The following table contains calculated values: the band gap and effective hole mass of 16 crystals of four elements, obtained with PBE in GPAW. All structures were first relaxed with PBEsol, and the calculations were then performed on them. The column with the mean atomic mass requires no calculation, since it is determined by the formula alone.

```
crystal               mean atomic mass (u)  band gap (eV)  hole mass (mₑ)
Ga3In3As2P4 (Cm)                      68.9          0.428            0.12
Y3Sc2GaN6 (Cm)                        42.5          0.444            0.49
Li4LaNbN4 (P2/m)                      31.6          0.962            0.51
Ag6AsPS8 (Pm)                         63.1          0.580            0.86
Li4Si2PN3 (Amm2)                      15.7          0.629            0.90
YAlGa2P4 (Pm)                         47.4          0.946            0.98
BaZrPb2O7 (Imma)                      68.6          0.646            1.00
ZrAl2PbO6 (R32)                       44.8          2.077            1.25
SrCaTi2O6 (Amm2)                      31.9          2.137            1.25
Y2GaBN4 (P3m1)                        39.3          0.626            1.30
TlNiAgF4 (I4mm)                       63.8          0.779            1.34
LiAgH4N2 (Fdd2)                       18.4          2.780            1.54
SiGeSn2O8 (Pmmm)                      38.8          1.107            1.74
HfAg4Se2S2 (P-42_1m)                  92.4          1.020            1.88
Lu2AlGaO6 (C2/m)                      54.3          3.572            2.19
YV2InO8 (I-4)                         36.1          2.050            2.32
```

A tendency can be seen in the table: a larger band gap mostly comes with a larger effective hole mass. Compare Li4LaNbN4 with Y2GaBN4. The band gap is larger for Li4LaNbN4 (0.962 eV, against 0.626 eV), while the effective hole mass of Li4LaNbN4 is smaller (0.51 mₑ, against 1.30 mₑ). The band gap of ZrAl2PbO6, 2.077 eV, lies close to that of YV2InO8, 2.050 eV. The effective hole mass, however, is 1.25 mₑ for ZrAl2PbO6 and 2.32 mₑ for YV2InO8. YV2InO8 shows the largest effective hole mass in the table (2.32 mₑ), while the smallest belongs to Ga3In3As2P4 (0.12 mₑ). The 4 crystals that contain phosphorus have a mean effective hole mass of 0.71 mₑ, while the others have one of 1.40 mₑ.